### Crystals of space group Fddd and their calculated band gap, lattice parameter b and lattice parameter a

This table gives the band gap, lattice parameter b and lattice parameter a of 7 crystals of space group Fddd, as obtained from r2SCAN+rVV10 calculations carried out in the unnamed code. Unlike the other columns, the mean atomic mass does not come from the calculations but simply from the formula.

\begin{tabular}{lrrrr}
\hline
crystal & band gap (eV) & b (Å) & mean atomic mass (u) & a (Å) \\
\hline
In2Co & 0.00 & 9.429 & 96.2 & 5.14 \\
AuHO & 0.00 & 8.032 & 71.3 & 6.94 \\
LaHO & 2.60 & 9.511 & 52.0 & 7.59 \\
InOF & 2.16 & 8.375 & 49.9 & 7.03 \\
InHO & 2.60 & 7.693 & 43.9 & 7.41 \\
YHO & 2.61 & 8.698 & 35.3 & 7.22 \\
ScHO & 2.07 & 7.975 & 20.7 & 6.77 \\
\hline
\end{tabular}

In most cases, a larger band gap goes together with a larger lattice parameter a. YHO is an exception to this trend: its band gap is larger than that of LaHO (2.61 eV against 2.60 eV), yet its lattice parameter a is smaller (7.22 Å against 7.59 Å). The series ScHO 2.07 eV, YHO 2.61 eV, LaHO 2.60 eV differs in a single element, taken from successive rows of one group, yet the band gap shows no steady trend along it.